A table of films with (001) faces with their density of states near the Fermi level and surface energy

For 8 films with (001) faces, the density of states near the Fermi level and surface energy given below were calculated with PBE using FLEUR.

| crystal | crystal structure | film | DOS within 0.2 eV of the Fermi level (states/eV per atom) | surface energy (J/m²) |
|---|---|---|---|---|
| YAs(001) | rock salt | 11.7 Å | 0.1 | 0.653 |
| CrTe(001) | rock salt | 17.2 Å | 0.5 | 0.314 |
| Ge(001) | Pm-3m | 13.5 Å | 0.6 | 0.423 |
| TiVSi4(001) | P2/c | 8.1 Å | 0.6 | 2.291 |
| Ta(001) | bcc | 10.0 Å | 0.9 | 2.489 |
| Ir(001) | fcc | 9.7 Å | 1.1 | 2.814 |
| Pd(001) | fcc | 7.9 Å | 2.2 | 1.549 |
| Ti2Ag(001) | I4/mmm | 6.0 Å | 2.4 | 2.738 |

Of all entries, Ti2Ag(001) has the highest density of states near the Fermi level (2.4 states/eV per atom) and YAs(001) has the lowest (0.1 states/eV per atom). Comparing any two crystals, the one with the higher surface energy usually has the higher density of states near the Fermi level too. For Ta(001) and Pd(001), the surface energy is 2.489 J/m² and 1.549 J/m², and the density of states near the Fermi level is 0.9 states/eV per atom and 2.2 states/eV per atom. Here the crystal with the higher surface energy has the lower density of states near the Fermi level, against the tendency.